On the density, Poisson's ratio and elastic constant C44 of crystals of three elements

For 10 crystals of three elements, the table gives the density, Poisson's ratio and elastic constant C44 as calculated with MACE-MPA-0 in MACE.

```
crystal,structure,density (g/cm³),Poisson's ratio,C44 (GPa)
CdCu5O6,P3m1,5.9,0.44,12.1
Y2InSn5,I4/mmm,7.0,0.34,26.2
Mg2Zn5O7,R3m,4.7,0.34,37.6
TiBiO3,cubic perovskite,8.1,0.34,57.9
Y4P2S3,P-6m2,3.8,0.34,18.9
Y2CuO4,I4/mmm,5.7,0.33,25.7
CoRuMo2,P4/mmm,10.4,0.33,118.6
AlNiRh,P3m1,8.0,0.32,66.0
Ge2SnC3,P3m1,5.9,0.29,53.4
NbCo6Si6,P6/mmm,6.7,0.28,90.0
```

A higher density is, for the most part, accompanied by a higher elastic constant C44. CdCu5O6 and Mg2Zn5O7 go against this tendency: CdCu5O6 has the higher density of the two (5.9 g/cm³ against 4.7 g/cm³), yet its elastic constant C44, 12.1 GPa, is lower than that of Mg2Zn5O7, 37.6 GPa. The comparison of Y2InSn5 with Ge2SnC3 gives one more exception. The density is higher for Y2InSn5 (7.0 g/cm³) than for Ge2SnC3 (5.9 g/cm³), whereas Y2InSn5's elastic constant C44 of 26.2 GPa is lower than the 53.4 GPa found for Ge2SnC3. Of the crystals in the table, CoRuMo2 has the highest density, 10.4 g/cm³, and Y4P2S3 the lowest density, 3.8 g/cm³.